**Table of volume per atom, minimum direct gap and density for crystals of space group P3m1**

For 15 crystals of space group P3m1, the volume per atom, minimum direct gap and density were calculated with LDA using GPAW, and the results are collected below.

```
crystal,volume per atom (Å³),minimum direct gap (eV),density (g/cm³)
Mo2Se3S,18.71,1.26,6.817
MgZn2Te3,28.42,1.37,5.238
CdPbTe2,37.65,1.29,6.338
Si7Ge,20.02,0.81,2.792
MgZnCd2Se4,25.13,0.92,5.206
BeSnS2,20.80,0.48,3.829
Ag2ICl,27.98,0.59,5.610
Be2AsI,20.69,1.96,4.410
SrAlSiH,17.87,1.31,3.339
In3BN4,12.69,0.29,6.729
Al5BN6,9.58,4.41,3.320
SnPbTeSe,37.06,0.83,5.965
Al4Te2SeS,25.84,1.09,3.809
Mo2Te2SeS,20.65,1.11,7.479
MgCd2S3,23.10,1.45,4.137
```

Sorting the crystals by volume per atom does not bring any clear order into the density. The density in g/cm³ equals 1.6605 times the mean atomic mass in u divided by the volume per atom in Å³. Be2AsI and Mo2Te2SeS have nearly the same volume per atom (20.69 Å³ and 20.65 Å³) but clearly different densities (4.410 g/cm³ and 7.479 g/cm³). Averaged over the 5 crystals that contain tellurium, the volume per atom is 29.92 Å³. For the rest it is 19.66 Å³.

As a rule, LDA slightly underestimates volumes, and the densities come out slightly high as a result.